**Table of net spin moment per atom, mean nearest-neighbour distance and formation energy for crystals that contain ruthenium**

This table gives calculated values of the net spin moment per atom, mean nearest-neighbour distance and formation energy for 20 crystals that contain ruthenium, obtained with PBE in VASP. Unlike the calculated properties, the mean atomic mass requires nothing beyond the formula.

```
crystal	structure	mean atomic mass (u)	net moment per atom (μB)	mean nearest-neighbour distance (Å)	formation energy (eV/atom)
Ti3CoRuMo	P4mm	66.59	0.1	2.650	-0.41
CoRu4	R-3m	92.64	0.3	2.628	0.15
Ti2MnRu	P4/mmm	62.94	0.1	2.612	-0.52
Co2NiRu	P-6m2	69.41	0.9	2.509	0.13
Zn2Fe3RuGe2	I4mm	68.08	0.3	2.497	0.04
Co5Ru	P2/m	65.96	1.4	2.489	0.11
NiPt2RuSi4	Pm	82.78	0.0	2.400	-0.62
VNi2RuSi8	P4/mmm	41.17	0.1	2.376	-0.24
Ba2RuPbO6	C2/m	67.89	0.2	2.220	-1.66
Ba2RuSnO6	C2/m	59.04	0.2	2.193	-1.87
HfRuPb2O6	P4/mmm	79.00	0.2	2.182	-1.74
RuSnPb2O6	P4/mmm	73.02	0.2	2.179	-1.12
Sr2ZrRuO6	P4/mbm	46.35	0.2	2.152	-2.55
Ca2ZrRuO6	C2/m	36.84	0.2	2.082	-2.55
NaRu2BiO6	R3	53.01	0.4	2.068	-1.10
FeRuBi2O6	C2/m	67.09	0.5	2.037	-0.94
FeRuSb2O6	C2/m	49.64	0.5	2.005	-0.87
Fe2RuBiO6	R3	51.77	0.1	1.997	-1.06
Ti2IrRuO8	Cmm2	43.08	0.1	1.953	-1.93
Ti2AlRuO6	R3	31.98	0.1	1.936	-2.43
```

There is a general tendency for the formation energy to be higher where the mean nearest-neighbour distance is larger. Compare Ba2RuSnO6 (mean nearest-neighbour distance 2.193 Å, formation energy −1.87 eV/atom) with FeRuSb2O6 (mean nearest-neighbour distance 2.005 Å, formation energy −0.87 eV/atom). The mean nearest-neighbour distance is larger for Ba2RuSnO6, but the formation energy is lower, contrary to the tendency. Similar mean nearest-neighbour distances do not imply similar formation energies. Ca2ZrRuO6 has a mean nearest-neighbour distance of 2.082 Å and NaRu2BiO6 one of 2.068 Å, yet their formation energies are −2.55 eV/atom and −1.10 eV/atom. Of the crystals listed, Ti3CoRuMo has the largest mean nearest-neighbour distance, 2.650 Å, and Ti2AlRuO6 has the smallest, 1.936 Å.